The table below collects the calculated volume per atom and density of 8 crystals of two elements, obtained with PBE in VASP 6.6.1. As for the mean atomic mass, it follows from the formula and involves no calculation.

```
crystal   structure  mean atomic mass (u)  volume per atom (Å³)  density (g/cm³)
TlRu3    Cu3Au type                 126.9                  15.9             13.3
Sb3Br         Fm-3m                 111.3                  26.8              6.9
HfO2          F-43m                  70.2                  10.6             11.0
Si2Sn          R-3m                  58.3                  19.6              4.9
NiSi           Pmmn                  43.4                  11.7              6.2
NiSi           Pmma                  43.4                  11.5              6.3
Nb3C5          Cmcm                  42.3                  13.8              5.1
LiSi2      P6_3/mmc                  21.0                  15.0              2.3
```

- With 13.3 g/cm³, TlRu3 has the highest density in the table, and LiSi2 has the lowest, at 2.3 g/cm³.
- A higher density is, for the most part, accompanied by a higher mean atomic mass.
- Against this tendency, NiSi (Pmmn) has a higher density than Si2Sn (6.2 g/cm³ against 4.9 g/cm³) but a lower mean atomic mass (43.4 u against 58.3 u).
- A larger volume per atom explains why Si2Sn is less dense than NiSi (Pmmn): its atoms take up 19.6 Å³, against 11.7 Å³, while their mean mass is the higher.
- For the 4 crystals that contain silicon, the density averages 4.9 g/cm³, whereas the other crystals average 9.1 g/cm³.

Calculations with PBE usually overestimate volumes slightly compared with measurement, so the densities are slightly too low.